# Crystals that contain yttrium, calculated mean nearest-neighbour distance and density

Listed here are 15 crystals that contain yttrium and their mean nearest-neighbour distance and density, each value calculated by VASP 6.6.1 with r2SCAN+rVV10.

| crystal | structure | mean nearest-neighbour distance (Å) | density (g/cm³) |
|---|---|---|---|
| LaYAl2O6 | P-3m1 | 1.94 | 5.01 |
| Y2O3 | R-3c | 2.23 | 5.19 |
| YAlAs2 | P4/mmm | 2.79 | 4.98 |
| YCd | CsCl type | 3.22 | 6.49 |
| YAlGa2N4 | P2/m | 2.10 | 6.15 |
| YScAlInN4 | P2/m | 2.20 | 5.91 |
| YHSe | P-6m2 | 2.46 | 5.66 |
| YIn3N4 | Pm-3m | 2.36 | 7.72 |
| YAlNi | P-62m | 2.67 | 5.40 |
| YAl3 | Cu3Au type | 2.99 | 3.72 |
| LuYO3 | P6_3/mmc | 2.18 | 7.09 |
| YCl | R-3m | 2.76 | 3.69 |
| LiYSe2 | R-3m | 2.83 | 4.61 |
| YTl | CsCl type | 3.26 | 9.11 |
| Y3InN4 | Pm-3m | 2.42 | 6.41 |

No clear relation between density and mean nearest-neighbour distance shows in this table. Density is almost the same for LaYAl2O6 and YAlAs2, 5.01 g/cm³ and 4.98 g/cm³, while mean nearest-neighbour distance differs clearly: 1.94 Å against 2.79 Å. The largest mean nearest-neighbour distance belongs to YTl (3.26 Å), the smallest mean nearest-neighbour distance to LaYAl2O6 (1.94 Å).